# Calculated maximum atomic spin moment and density of states near the Fermi level of point defects in crystals that contain tungsten

For 9 point defects in crystals that contain tungsten, VASP 6.6.1 calculations at the PBEsol level give the maximum atomic spin moment and density of states near the Fermi level shown below.

\begin{tabular}{lrrrr}
\hline
crystal & crystal structure & defect & max. spin moment of an atom (μB) & DOS within 0.4 eV of the Fermi level (states/eV per atom) \\
\hline
NbCo4W & F-43m & Fe-doped, cell of 24 atoms & 2.437 & 1.5 \\
TaCo6W & P4/mmm & Fe-doped, cell of 32 atoms & 2.712 & 1.1 \\
FeCo2WSb2 & Pmma & Sb vacancy (next to 5 Co, 4 Fe and 2 W), cell of 23 atoms & 2.432 & 1.0 \\
ReW6 & C2/m & Mn-doped, cell of 28 atoms & 2.472 & 0.6 \\
W & bcc & Fe-doped, cell of 32 atoms & 2.210 & 0.5 \\
HfWO4 & Cmmm & Mo-doped, cell of 24 atoms & 2.027 & 0.5 \\
VWN2 & P-6m2 & 11.1\% Co & 1.476 & 0.4 \\
Ba2CoWO6 & Fm-3m & 16.7\% N & 1.919 & 0.4 \\
TiWN2 & P-6m2 & Mn-doped, cell of 36 atoms & 2.392 & 0.3 \\
\hline
\end{tabular}

A higher density of states near the Fermi level tends to go with a larger maximum atomic spin moment. Mo-doped HfWO4 and Mn-doped TiWN2 break the pattern. The density of states near the Fermi level of Mo-doped HfWO4 is higher (0.5 states/eV per atom against 0.3 states/eV per atom), but its maximum atomic spin moment is smaller (2.027 μB against 2.392 μB). Density of states near the Fermi level ranges from 0.3 states/eV per atom for Mn-doped TiWN2 to 1.5 states/eV per atom for Fe-doped NbCo4W. Averaged over the 4 crystals that contain cobalt, the density of states near the Fermi level is 1.0 states/eV per atom. Over the remaining crystals it is 0.5 states/eV per atom.